### Band gap, volume per atom and density for a set of crystals of space group P-3m1

Calculations with r2SCAN in VASP were carried out for 9 crystals of space group P-3m1, and the resulting band gap, volume per atom and density are tabulated below. The column of mean atomic masses was derived from the formulas, not from the calculations.

\begin{tabular}{lrrrr}
\hline
crystal & band gap (eV) & mean atomic mass (u) & volume per atom (Å³) & density (g/cm³) \\
\hline
Al7InN8 & 4.43 & 26 & 9.02 & 4.8 \\
K3Mg2CdF9 & 6.29 & 30 & 13.84 & 3.6 \\
AlGaAg2O4 & 1.48 & 47 & 11.51 & 6.8 \\
NbMo3N4 & 0.00 & 55 & 10.20 & 8.9 \\
HfTi2Pb3O9 & 2.47 & 69 & 12.87 & 8.9 \\
SiSn & 0.48 & 73 & 27.13 & 4.5 \\
HfMoN2 & 0.00 & 76 & 10.90 & 11.5 \\
SbAs2Te2S & 0.00 & 93 & 25.00 & 6.2 \\
IrRu & 0.00 & 147 & 13.94 & 17.5 \\
\hline
\end{tabular}

The mean atomic mass and the band gap are seen to move in opposite directions in most cases, so that crystals with a higher mean atomic mass tend to show a smaller band gap. An exception to this is found in SiSn and NbMo3N4. The mean atomic mass of SiSn is higher (73 u against 55 u), yet its band gap is larger, at 0.48 eV compared with 0.00 eV.